For 10 crystals of space group P-3m1 that contain silver, the table lists the volume per atom and Drude plasma energy as computed with PBEsol. I ran all calculations in VASP.

```
crystal,volume per atom (Å³),Drude plasma energy (eV)
Li2CdAg3,16.222,7.065
Al3Ag,16.273,9.213
TiAgS2,16.695,3.671
LiAg,16.974,7.170
LiCd2Ag3,17.346,8.074
Ga3Ag2,18.282,7.842
NiAgSn2,19.313,6.467
InAg,20.487,8.609
AgSn,21.420,9.179
In3Ag2,22.271,7.527
```

The volume per atom ranges from 16.222 Å³ for Li2CdAg3 to 22.271 Å³ for In3Ag2. The Drude plasma energy does not follow the volume per atom in any clear way here. Averaged over the 3 crystals that contain lithium, the volume per atom is 16.847 Å³. The remaining crystals average 19.249 Å³.